We calculated the formation energy, mean nearest-neighbour distance and density of 13 crystals that contain sulfur with PBEsol, using VASP, and the results are listed below. The mean atomic mass in the table is not a calculated result. It follows directly from the formula.

| crystal | formation energy (eV/atom) | mean nearest-neighbour distance (Å) | density (g/cm³) | mean atomic mass (u) |
|---|---|---|---|---|
| VAlS3 (R32) | -0.982 | 2.38 | 3.437 | 35 |
| Li2ZnGeSe2S2 (Fmm2) | -0.805 | 2.32 | 3.699 | 47 |
| VGaS4 (Cmmm) | -0.519 | 2.32 | 3.763 | 41 |
| BaSr3S6 (Imm2) | -1.664 | 2.61 | 3.908 | 59 |
| Zn4SeS3 (Amm2) | -0.769 | 2.33 | 4.532 | 55 |
| Ba4Ge2TeSe4S3 (Pm) | -1.369 | 2.54 | 4.948 | 88 |
| Fe3S4 (F-43m) | -0.496 | 2.11 | 4.962 | 42 |
| NiGe3S4 (Pmmm) | -0.221 | 2.49 | 4.985 | 51 |
| Sc2Sb2Te3S3 (Cm) | -0.788 | 2.68 | 5.040 | 81 |
| TiSn3Te4S4 (C2/m) | -0.427 | 2.63 | 5.383 | 87 |
| Zn6Te2Se3S (P1) | -0.433 | 2.46 | 5.952 | 76 |
| Cd3Hg2Te4S (Cm) | -0.294 | 2.70 | 6.579 | 128 |
| HfTiSO (P3m1) | -1.949 | 2.32 | 8.777 | 69 |

The largest mean nearest-neighbour distance in the table belongs to Cd3Hg2Te4S (2.70 Å). The smallest mean nearest-neighbour distance belongs to Fe3S4 (2.11 Å). On the whole, a higher mean atomic mass goes with a larger mean nearest-neighbour distance in this table. Expect some exceptions. An example that breaks the pattern: Li2ZnGeSe2S2 (mean atomic mass 47 u, mean nearest-neighbour distance 2.32 Å) and VAlS3 (mean atomic mass 35 u, mean nearest-neighbour distance 2.38 Å). Although the mean atomic mass of Li2ZnGeSe2S2 is higher, its mean nearest-neighbour distance is smaller. Likewise, HfTiSO and NiGe3S4 do not follow the pattern. Although the mean atomic mass of HfTiSO (69 u) is higher than that of NiGe3S4 (51 u), the mean nearest-neighbour distance of HfTiSO (2.32 Å) is smaller than that of NiGe3S4 (2.49 Å).